For 8 films that contain copper we tabulate the work function and density of states near the Fermi level. These are computed results, obtained with revPBE using SIESTA. Structural relaxation was carried out earlier with PBE and not repeated for these calculations.

| crystal | crystal structure | film | work function (eV) | DOS within 0.2 eV of the Fermi level (states/eV per atom) |
|---|---|---|---|---|
| Hf4CuAu(100) | C2/m | 17.2 Å | 3.21 | 1.2 |
| CuAuSn8(100) | C222 | 6.7 Å | 3.71 | 0.4 |
| ZnCu4(110) | I4/m | 8.2 Å | 3.80 | 0.3 |
| Cu5W(10-10) | P6_322 | 11.7 Å | 3.85 | 0.8 |
| Al4CuRu(11-20) | R-3m | 8.2 Å | 4.12 | 0.5 |
| Al3CuIr(11-20) | P3m1 | 4.2 Å | 4.34 | 0.6 |
| Ni3Cu(10-10) | – | 9 Å, Cu at the surface | 4.72 | 1.6 |
| CuSe2(100) | Pnnm | 12.7 Å | 4.79 | 0.5 |

In this table there is no clear relation between the density of states near the Fermi level and the work function. Of the crystals listed, Ni3Cu(10-10) has the highest density of states near the Fermi level (1.6 states/eV per atom) and ZnCu4(110) the lowest (0.3 states/eV per atom).